# The band gap and effective hole mass of crystals that contain oxygen

This table gives the band gap and effective hole mass of 12 crystals that contain oxygen. The figures were calculated, using r2SCAN within VASP. The mean atomic mass is simply read off from the formula of each crystal, not obtained from the calculations.

| crystal | band gap (eV) | mean atomic mass (u) | hole mass (mₑ) |
|---|---|---|---|
| Li14P2N6O3 (P-3) | 4.5 | 11.65 | 2.452 |
| ScNbSi2O8 (I-4m2) | 3.3 | 26.84 | 2.442 |
| ScNbO4 (I-4m2) | 2.5 | 33.64 | 2.445 |
| Zn4SiGeO8 (P3m1) | 2.6 | 35.02 | 1.347 |
| YCrO3 (Pnma) | 2.0 | 37.78 | 2.640 |
| Sr3Zr2SnO9 (P4/mmm) | 3.7 | 47.20 | 1.355 |
| BaSr2Zr3O9 (P4/mmm) | 3.8 | 48.68 | 1.343 |
| Ta2Zn4O9 (P-3c1) | 3.5 | 51.16 | 1.481 |
| CaZr2PbO6 (Cmmm) | 3.4 | 52.57 | 0.534 |
| KTaO3 (Fd-3m) | 3.9 | 53.61 | 1.363 |
| PbSb2S3O3 (Cm) | 2.2 | 66.10 | 1.255 |
| LaCdPO (R-3m) | 1.6 | 74.57 | 0.468 |

Of the crystals listed, YCrO3 has the largest effective hole mass (2.640 mₑ) and LaCdPO the smallest (0.468 mₑ). There is a tendency, rather than a strict rule, for a higher mean atomic mass to accompany a smaller effective hole mass. Compare YCrO3 with ScNbSi2O8. The mean atomic mass is 37.78 u for YCrO3 and 26.84 u for ScNbSi2O8, so YCrO3 has the higher mean atomic mass, but its effective hole mass is larger: 2.640 mₑ against 2.442 mₑ. Compare also Ta2Zn4O9 with Zn4SiGeO8. Of the two, Ta2Zn4O9 has the higher mean atomic mass, 51.16 u as opposed to 35.02 u, and yet the larger effective hole mass, 1.481 mₑ as opposed to 1.347 mₑ. Averaged over the 3 crystals that contain zirconium, the effective hole mass is 1.077 mₑ. For the remaining crystals it is 1.766 mₑ.